Table of minimum optical phonon frequency, maximum zone-centre phonon frequency without LO shift and volume per atom for crystals that contain oxygen

This entry gives the calculated minimum optical phonon frequency, maximum zone-centre phonon frequency without LO shift and volume per atom for 8 crystals that contain oxygen, obtained with SevenNet-l3i5 in SevenNet.

<table>
<tr><th>crystal</th><th>min. optical phonon at Γ (cm⁻¹)</th><th>max. phonon at Γ, no LO shift (cm⁻¹)</th><th>volume per atom (Å³)</th></tr>
<tr><td>Sr4As2O (I4/mmm)</td><td>-39.8</td><td>325.6</td><td>28.1</td></tr>
<tr><td>SrTiO3 (cubic perovskite)</td><td>-119.6</td><td>504.6</td><td>12.3</td></tr>
<tr><td>Cu3SeO2 (P-6m2)</td><td>-76.2</td><td>559.6</td><td>13.8</td></tr>
<tr><td>Y2AuO4 (I4/mmm)</td><td>-202.6</td><td>568.1</td><td>14.0</td></tr>
<tr><td>Hf3SnO8 (Cmmm)</td><td>-244.1</td><td>657.0</td><td>11.0</td></tr>
<tr><td>LuCrO3 (Pnma)</td><td>66.8</td><td>670.0</td><td>11.0</td></tr>
<tr><td>Sr2RuSnO6 (I4/m)</td><td>-75.7</td><td>705.0</td><td>13.2</td></tr>
<tr><td>MoTeO6 (P2_1/m)</td><td>-132.5</td><td>940.2</td><td>14.3</td></tr>
</table>

In these crystals, the volume per atom does not follow the maximum zone-centre phonon frequency without LO shift in any clear way. The mean volume per atom is 17.9 Å³ for the 3 crystals that contain strontium and 12.8 Å³ for all other entries.

When a phonon frequency in the table carries a minus sign, it represents an imaginary mode, which indicates that this form of the structure is not stable.